VASP 6.6.1 was used to compute the minimum direct gaps of 8 crystals of space group Cm with r2SCAN. The table collects the results. The structures themselves were not relaxed here. That was done before, with r2SCAN+D3(BJ). One column needs no calculation. The mean atomic mass comes straight from the formula.

| crystal | mean atomic mass (u) | minimum direct gap (eV) |
|---|---|---|
| Sb4Te3Se3 | 111 | 0.2 |
| GeSnBi4Te8 | 146 | 0.3 |
| Zr2TiSe5S | 73 | 0.5 |
| GaSb3Te2Se4 | 101 | 0.6 |
| Bi2Te2Se | 150 | 0.7 |
| GaIn5Te3Se3 | 105 | 0.8 |
| ScSb3Te2Se4 | 98 | 1.0 |
| W4TeSe6S | 114 | 1.4 |

At the top for minimum direct gap stands W4TeSe6S, with 1.4 eV. At the bottom stands Sb4Te3Se3, with 0.2 eV. Knowing the minimum direct gap of a crystal in this table tells you little about its mean atomic mass.